We report the band gap on the k-point mesh, formation energy and volume per atom of 11 crystals that contain oxygen. The values were obtained from PBE+U calculations in VASP. Zero stands for any gap under 0.1 eV.

```
crystal       structure  gap on the k-point mesh (eV)  formation energy (eV/atom)  volume per atom (Å³)
Sr2NiB6O12          R-3                          4.75                       -2.86                  11.0
Sm3Cr5GeO14          P3                          1.60                       -2.68                  12.9
LuV3O9           P2_1/m                          1.12                       -2.64                  10.9
V3Ga2InO9          P2_1                          0.82                       -2.20                  11.7
VMnFeO4            C2/c                          0.86                       -2.08                  11.5
MnGaFeO4           Imma                          1.59                       -2.02                  11.4
MnSb2O4        P4_2/mbc                          1.79                       -1.85                  17.3
MnFe3Co2O8         R-3m                          0.00                       -1.66                  11.1
V4Pt3O13            R3m                          0.00                       -1.52                  14.0
CsRbMnO2     P2_12_12_1                          0.49                       -1.51                  28.6
Rb5FeCo2O6        I-42d                          1.85                       -1.50                  20.4
```

CsRbMnO2 shows the largest volume per atom, 28.6 Å³. At the other end, LuV3O9 has the smallest volume per atom, 10.9 Å³. The volume per atom mostly increases with the formation energy, so a higher formation energy usually means a larger volume per atom. The tendency does not hold for MnFe3Co2O8 and Sm3Cr5GeO14. Although MnFe3Co2O8 has a higher formation energy, -1.66 eV/atom compared with -2.68 eV/atom, its volume per atom of 11.1 Å³ is smaller than the 12.9 Å³ of Sm3Cr5GeO14. The comparison of MnGaFeO4 with V3Ga2InO9 also departs from the tendency. The formation energy is -2.02 eV/atom for MnGaFeO4 and -2.20 eV/atom for V3Ga2InO9, so it is higher for MnGaFeO4. The volume per atom of MnGaFeO4, 11.4 Å³, is nonetheless smaller than the 11.7 Å³ obtained for V3Ga2InO9. Despite a similar formation energy, -1.51 eV/atom for CsRbMnO2 and -1.50 eV/atom for Rb5FeCo2O6, the two crystals differ clearly in volume per atom: 28.6 Å³ against 20.4 Å³.